# Computed density, mean nearest-neighbour distance and minimum direct gap for a set of crystals with the antifluorite structure

Here the density, mean nearest-neighbour distance and minimum direct gap of 14 crystals with the antifluorite structure are shown. Each value was calculated in the unnamed code, with r2SCAN as the method.

| crystal | density (g/cm³) | mean nearest-neighbour distance (Å) | minimum direct gap (eV) |
|---|---|---|---|
| Mg2Ge | 3.1 | 2.757 | 1.7 |
| Mg2Si | 2.0 | 2.744 | 2.5 |
| Mg2C | 2.5 | 2.348 | 2.0 |
| Mg2Sn | 3.6 | 2.928 | 2.0 |
| Be2C | 2.5 | 1.871 | 4.6 |
| K2O | 2.4 | 2.756 | 2.8 |
| Rb2O | 4.0 | 2.922 | 2.5 |
| Li2Te | 3.4 | 2.820 | 3.8 |
| Ca2C | 2.5 | 2.709 | 0.4 |
| Li2O | 2.1 | 1.980 | 6.2 |
| Li2Se | 2.9 | 2.592 | 4.1 |
| Na2O | 2.5 | 2.380 | 2.6 |
| Li2S | 1.7 | 2.464 | 5.0 |
| Rb2Se | 3.2 | 3.485 | 2.5 |

A higher density mostly goes with a larger mean nearest-neighbour distance in this table, but not in every case. The trend does not hold everywhere. Compared with Mg2Si, Mg2C has a higher density (2.5 g/cm³ against 2.0 g/cm³), but its mean nearest-neighbour distance is smaller (2.348 Å against 2.744 Å).